Calculations with PBE in Quantum ESPRESSO 7.5 supply the ionisation energy, electron affinity and minimum direct gap of 6 films that contain oxygen, and these values make up the table below.

```
crystal          crystal structure    film  ionisation energy (eV)  electron affinity (eV)  minimum direct gap (eV)
MgO(110)                 rock salt  15.0 Å                    4.66                    2.54                    2.123
Li2AlGaO4(010)                C2/m   7.2 Å                    5.82                    3.24                    2.590
Li3Zn2SbO6(010)               C2/m   4.6 Å                    5.46                    3.35                    2.125
Cu3AgO2(0001)                 R-3m   9.4 Å                    5.37                    4.45                    0.990
TiO2(110)                     C2/m  10.7 Å                    7.29                    4.51                    2.833
AlInCdO4(11-20)                R3m   6.7 Å                    6.06                    4.81                    1.313
```

- A larger electron affinity is generally accompanied by a higher ionisation energy in this table.
- One exception is Cu3AgO2(0001). Its electron affinity of 4.45 eV exceeds the 3.24 eV of Li2AlGaO4(010), while its ionisation energy, at 5.37 eV, is lower than that of Li2AlGaO4(010), at 5.82 eV.
- Although the electron affinity of Cu3AgO2(0001), 4.45 eV, is close to that of TiO2(110), 4.51 eV, their ionisation energies differ clearly: 5.37 eV against 7.29 eV.
- The electron affinity is largest for AlInCdO4(11-20), which reaches 4.81 eV, and smallest for MgO(110), which has 2.54 eV.